# Table of effective hole mass, effective electron mass, band gap and mean nearest-neighbour distance for crystals of four elements

Using GPAW 26.7.0, I obtained the effective hole mass, effective electron mass, band gap and mean nearest-neighbour distance of 10 crystals of four elements at the MS2 level. These calculated values are listed in the table.

| crystal | structure | hole mass (mₑ) | electron mass (mₑ) | band gap (eV) | mean nearest-neighbour distance (Å) |
|---|---|---|---|---|---|
| CaTiSO2 | P4/mmm | 1.4 | 0.48 | 1.228 | 2.20 |
| Cs2AlGaS4 | C2 | 2.2 | 0.43 | 3.769 | 2.62 |
| HfMnIrGe | F-43m | 0.3 | 0.36 | 0.377 | 2.66 |
| SrAlGeH | P3m1 | 1.1 | 0.33 | 0.934 | 2.12 |
| ScAl2InN4 | P4mm | 0.5 | 0.33 | 0.918 | 2.02 |
| Ga4SeC2S | I-4 | 0.3 | 0.26 | 1.667 | 2.12 |
| AlGaAg2S4 | I-4 | 0.8 | 0.21 | 1.800 | 2.34 |
| Zn4TeSeS2 | Cm | 0.3 | 0.16 | 1.280 | 2.39 |
| AlGaAg2Se4 | I-4 | 0.4 | 0.13 | 1.122 | 2.46 |
| AlGaAg2Te4 | I-4 | 0.2 | 0.10 | 1.037 | 2.66 |

At 2.2 mₑ, the effective hole mass of Cs2AlGaS4 is the largest in the table. The smallest effective hole mass, 0.2 mₑ, belongs to AlGaAg2Te4. As a rule, though not without exception, a crystal with a larger effective hole mass also has a larger effective electron mass here. An exception is AlGaAg2S4: its effective hole mass of 0.8 mₑ is larger than that of HfMnIrGe (0.3 mₑ), but its effective electron mass is smaller, 0.21 mₑ compared with 0.36 mₑ. The series AlGaAg2S4 0.8 mₑ, AlGaAg2Se4 0.4 mₑ, AlGaAg2Te4 0.2 mₑ differs only in one element, taken down a group, and the effective hole mass falls monotonically along it. The 3 crystals that contain selenium have a mean effective hole mass of 0.3 mₑ, compared with 0.9 mₑ for the remaining ones.